Calculations with PBEsol in VASP 6.6.1 gave the band gap, volume per atom and density of 10 crystals that contain chlorine. The table shows the results.

```
crystal            structure  band gap (eV)  volume per atom (Å³)  density (g/cm³)
CsPbCl3                  R3m          1.841                  35.4              4.2
Na2ScTlCl6            P4/mmm          0.000                  31.6              2.7
In2SbCl               Pmn2_1          0.221                  28.7              5.6
Cd2PCl                   R3m          0.000                  27.3              4.4
RbMgCl3             P6_3/mmc          4.983                  26.0              2.8
KLiWCl6                F-43m          0.000                  24.1              3.4
La2NCl3                 Ibam          3.284                  23.6              4.7
AlCl3                   R-3c          3.402                  20.0              2.8
EuHfCl2O2               P4mm          0.000                  16.7              7.2
TiClF3      cubic perovskite          0.000                  12.3              3.8
```

In this set, the band gap does not follow the density in any clear way.